For 10 crystals of two elements, the table gives density of states near the Fermi level and maximum atomic spin moment as calculated with PBE+rVV10L in VASP 6.6.1. All structures come from an earlier relaxation with PBEsol, a different method.

| crystal | structure | DOS within 0.2 eV of the Fermi level (states/eV per atom) | max. spin moment of an atom (μB) |
|---|---|---|---|
| FeCo | Cmmm | 0.86 | 2.553 |
| MoO2 | P4_2/mnm | 0.38 | 1.834 |
| CoRh | R-3m | 1.50 | 1.794 |
| V3Te4 | C2/m | 0.72 | 1.725 |
| V3Se4 | C2/m | 0.50 | 1.702 |
| Co2Rh | P-3m1 | 1.05 | 1.672 |
| V3S4 | C2/m | 0.47 | 1.557 |
| FeTe | NiAs type | 0.82 | 1.553 |
| VO2 | rutile | 0.49 | 1.032 |
| VPd3 | I4/mmm | 0.82 | 0.457 |

The maximum atomic spin moment does not follow the density of states near the Fermi level in any clear way across these crystals. In the series V3S4 0.47 states/eV per atom, V3Se4 0.50 states/eV per atom, V3Te4 0.72 states/eV per atom, one element is replaced by the next one down its group each time, and the density of states near the Fermi level increases at each step.